# Results for crystals of space group I4/mmm: Young's modulus, elastic constant C33 and transverse speed of sound

We computed the Young's modulus, elastic constant C33 and transverse speed of sound of 9 crystals of space group I4/mmm at the PBEsol level in the unnamed code, and the table gathers the values.

```
crystal   Young's modulus (GPa)  C33 (GPa)  transverse speed of sound (km/s)
LuAu2                     131.1      246.2                              1.74
Ta8W                      211.6      323.6                              2.14
Al2NiPt                   133.0      183.6                              2.23
TaNb2W5                   295.8      448.9                              2.61
K2Na3F5                    55.8       81.5                              2.91
AgRu3                     340.7      393.2                              3.29
TiMo8                     300.2      464.6                              3.42
YSc2InN4                  301.4      339.8                              4.56
Ti2MoN3                   385.0      674.9                              4.66
```

Of all the entries, Ti2MoN3 reaches the highest Young's modulus (385.0 GPa), while K2Na3F5 has the lowest Young's modulus (55.8 GPa). As a rule, though not a strict one, the Young's modulus increases along with the elastic constant C33. Compare TaNb2W5 and YSc2InN4. TaNb2W5 has the higher elastic constant C33, 448.9 GPa against 339.8 GPa, yet the Young's modulus of TaNb2W5, at 295.8 GPa, is lower than the 301.4 GPa of YSc2InN4. A second exception is TiMo8, which has a higher elastic constant C33 than AgRu3 (464.6 GPa against 393.2 GPa), yet its Young's modulus is lower than that of AgRu3 (300.2 GPa against 340.7 GPa).